I calculated the density of states near the Fermi level, outward shift of the neighbours and maximum shift of a host atom of 8 point defects in crystals that contain tellurium with PBE+D3(BJ) in GPAW, and the table below lists the results.

```
crystal   crystal structure                                       defect  DOS within 0.4 eV of the Fermi level (states/eV per atom)  mean outward shift of neighbours (Å)  max. shift of a host atom (Å)
HfTeS                 P-6m2                 Te vacancy, cell of 23 atoms                                                       0.56                                  0.27                            0.5
HfTiTe4               P-3m1  Te vacancy (next to 3 Hf), cell of 23 atoms                                                       0.51                                 −0.04                            0.1
HfTe2             CdI2 type                 Te vacancy, cell of 26 atoms                                                       0.37                                  0.28                            0.3
HfSiTe               P4/nmm                 Te vacancy, cell of 23 atoms                                                       0.33                                 −0.02                            0.0
HfTeSe                 P3m1                 Hf vacancy, cell of 26 atoms                                                       0.32                                  0.00                            0.1
TiSnTeS3               P3m1                 Ti vacancy, cell of 23 atoms                                                       0.19                                 −0.05                            0.3
GaTe               P6_3/mmc                 Ga vacancy, cell of 31 atoms                                                       0.13                                 −0.54                            1.2
HfTeS2               P2_1/m                 Te vacancy, cell of 31 atoms                                                       0.07                                 −0.37                            0.8
```

The density of states near the Fermi level of the Te vacancy in HfTeS, 0.56 states/eV per atom, is the highest density of states near the Fermi level here, while that of the Te vacancy in HfTeS2, 0.07 states/eV per atom, is the lowest density of states near the Fermi level. I see a tendency for the outward shift of the neighbours to be larger where the density of states near the Fermi level is higher. I note the Te vacancy in HfTiTe4 as an exception. Against the Hf vacancy in HfTeSe, it has the higher density of states near the Fermi level (0.51 states/eV per atom against 0.32 states/eV per atom), while its outward shift of the neighbours is smaller (−0.04 Å against 0.00 Å).